Here we have calculated the density of states near the Fermi level and work function for 15 films that contain nitrogen, using LDA as the method and SIESTA 5.4.2 as the program, and collected the results in a table. Before these calculations, the crystal structures had already been relaxed with a different method, PBE.

```
crystal          crystal structure    film  DOS within 0.2 eV of the Fermi level (states/eV per atom)  work function (eV)
ZrN(001)                 rock salt  11.5 Å                                                       0.34               2.572
Zr2HfCN2(110)                 I4mm   4.6 Å                                                       0.36               2.608
ZrHfWN3(010)                  Imm2   4.5 Å                                                       0.31               2.858
ZrTiN(010)                    Cmmm  15.4 Å                                                       0.82               2.875
ZrHfN(100)                  Pmn2_1   6.6 Å                                                       0.88               2.923
TiWN(11-20)                   P3m1   4.5 Å                                                       0.66               3.169
ZrHf3N4(11-20)                R-3m   6.4 Å                                                       0.46               3.228
Ti2CrN3(110)                I4/mmm   6.3 Å                                                       0.30               3.486
TiNb2CN2(10-10)              P-3m1  10.7 Å                                                       0.42               3.965
TiMoN2(11-20)                P-6m2   8.6 Å                                                       0.53               4.007
TaNbN2(11-20)                P-6m2   8.9 Å                                                       0.55               4.111
WMoN2(100)                    Imm2   8.6 Å                                                       0.60               4.476
Ta2NbCN2(010)                 Amm2   9.2 Å                                                       0.50               4.501
Ta3CN2(010)                   Amm2  18.5 Å                                                       0.35               4.547
VBiN2F2(010)                  Cmmm   3.8 Å                                                       0.71               5.310
```

Reading down the column, we find that the density of states near the Fermi level is highest for ZrHfN(100), at 0.88 states/eV per atom, and lowest for Ti2CrN3(110), at 0.30 states/eV per atom. For these crystals, the work function varies without any clear link to the density of states near the Fermi level.